Results for point defects in crystals that contain lithium: maximum atomic spin moment and maximum gap near the Fermi level

This table collects our PBEsol results for the maximum atomic spin moment and maximum gap near the Fermi level of 13 point defects in crystals that contain lithium. We run all calculations in VASP.

| crystal | crystal structure | defect | max. spin moment of an atom (μB) | max. gap near the Fermi level (eV) |
|---|---|---|---|---|
| LiBO2 | I-42d | 12.5% Zn | 0.13 | 6.14 |
| BaSrLi2F6 | P4/mmm | 12.5% Cd | 0.24 | 4.59 |
| NaLiTa2O6 | R3 | Hf-doped, cell of 40 atoms | 0.10 | 3.13 |
| LiBrO4 | – | S-doped, sheet, cell of 24 atoms | 0.20 | 3.06 |
| Li7TaO6 | R3 | 8.33% N | 0.50 | 2.95 |
| LiAgCl2 | R3m | O-doped, cell of 28 atoms | 0.18 | 2.30 |
| LiInO2 | I4_1/amd | Li-on-In antisite, +1.2% biaxial strain in the (001) plane, cell of 32 atoms | 0.19 | 2.03 |
| LiAlSn2O6 | R3 | Sn vacancy (site 1 of 2), cell of 39 atoms | 0.52 | 1.72 |
| CsRbLiInCl6 | F-43m | Ge-doped, cell of 40 atoms | 0.27 | 1.53 |
| Li2MnSiO4 | I-42m | O vacancy (site 2 of 2), cell of 31 atoms | 4.34 | 1.40 |
| Li2MnO2 | P-3m1 | 25% N | 4.41 | 0.50 |
| Li2FeP2S6 | P312 | 5.56% Te | 3.27 | 0.42 |
| LiGaSeS | Pmn2_1 | 12.5% As | 0.30 | 0.25 |

Li2MnO2 with 25% N has the largest maximum atomic spin moment in the table, 4.41 μB, and Hf-doped NaLiTa2O6 has the smallest maximum atomic spin moment, 0.10 μB. As a tendency, the table pairs a larger maximum atomic spin moment with a smaller maximum gap near the Fermi level. BaSrLi2F6 with 12.5% Cd and O-doped LiAgCl2 go against this tendency. The maximum atomic spin moment of BaSrLi2F6 with 12.5% Cd is larger (0.24 μB against 0.18 μB), yet its maximum gap near the Fermi level is larger (4.59 eV against 2.30 eV).